For 11 germanium-doped crystals we computed the substitution energy and change in volume per atom with PET-MAD-S 1.6 in UPET, and the results are collected in the table.

```
crystal	crystal structure	defect	substitution energy (eV)	change in volume (%)
GaSb	zinc blende	Ge-doped, cell of 32 atoms	0.4	-1.55
Ta6SnPb	Pm-3	Ge-doped, cell of 32 atoms	-1.6	-1.40
Au2Bi	cubic Laves	Ge-doped, cell of 24 atoms	0.9	-1.25
Al3SbAsP	Cm	Ge-doped, cell of 36 atoms	0.9	-1.21
SrNiCuAs2	I-4m2	Ge-doped, cell of 25 atoms	0.5	-0.42
Ga2AsP	Cm	Ge-doped, +2% biaxial strain in the (010) plane, cell of 32 atoms	1.1	0.07
Th4AsP3	Im-3m	Ge-doped, cell of 32 atoms	1.1	0.26
Al2AsP	P-4m2	Ge-doped, cell of 32 atoms	2.2	0.45
Cu2HgSiSe4	I-4	Ge-doped, cell of 32 atoms	0.4	0.78
Al2In3P5	R3m	Ge-doped, cell of 30 atoms	1.9	1.12
Ti8C5	R-3m	Ge-doped, cell of 26 atoms	4.2	4.20
```

In the substitution energy column the two ends are Ge-doped Ti8C5 and Ge-doped Ta6SnPb: Ge-doped Ti8C5 has the highest substitution energy with 4.2 eV, and Ge-doped Ta6SnPb the lowest substitution energy with -1.6 eV. There is a tendency in the table: a higher substitution energy mostly comes with a larger change in volume per atom. The tendency does not hold for Ge-doped Au2Bi and Ge-doped Cu2HgSiSe4. The substitution energy of Ge-doped Au2Bi is higher, 0.9 eV compared with 0.4 eV, but its change in volume per atom, -1.25 %, is smaller than that of Ge-doped Cu2HgSiSe4, 0.78 %. The defect energies are for neutral defects, with atoms exchanged with the pure elements.